# Calculated band gaps of crystals that contain lithium

For 13 crystals that contain lithium, the band gaps were calculated with PBE, using CP2K, and the results are collected in the following table. All structures used here had been relaxed beforehand, with PBEsol. The mean atomic mass is not a result of the calculations but follows directly from the chemical formula. Whether all of these crystals can actually be made is not shown by calculations of this kind, and some exist only on paper.

| crystal | band gap (eV) | mean atomic mass (u) |
|---|---|---|
| LiBF4 (Cmcm) | 8.612 | 15.62 |
| LiAlO2 (P4_12_12) | 4.704 | 16.48 |
| Li2NbSbO6 (R3) | 2.731 | 32.45 |
| Li2Co3SbO8 (R-3m) | 0.902 | 31.46 |
| Li2NbVO6 (P4/m) | 0.714 | 25.37 |
| Li2Co3BiO8 (R-3m) | 0.545 | 37.69 |
| Li3Bi (P6_3/mmc) | 0.332 | 57.45 |
| Li4Mn4As3P (Amm2) | 0.000 | 41.94 |
| LiFeP (P4/nmm) | 0.000 | 31.25 |
| Li4AuPd3Pb4 (C222) | 0.000 | 114.40 |
| LiNiSeS (P3m1) | 0.000 | 44.17 |
| Li2NbOsS6 (R-3) | 0.000 | 48.94 |
| LiAuB2C2 (P-3m1) | 0.000 | 41.59 |

On the whole, a larger band gap is accompanied by a lower mean atomic mass, though some exceptions occur. The trend does not hold for Li3Bi and LiFeP: although Li3Bi has the larger band gap of the two (0.332 eV against 0.000 eV), its mean atomic mass of 57.45 u is higher than the 31.25 u of LiFeP.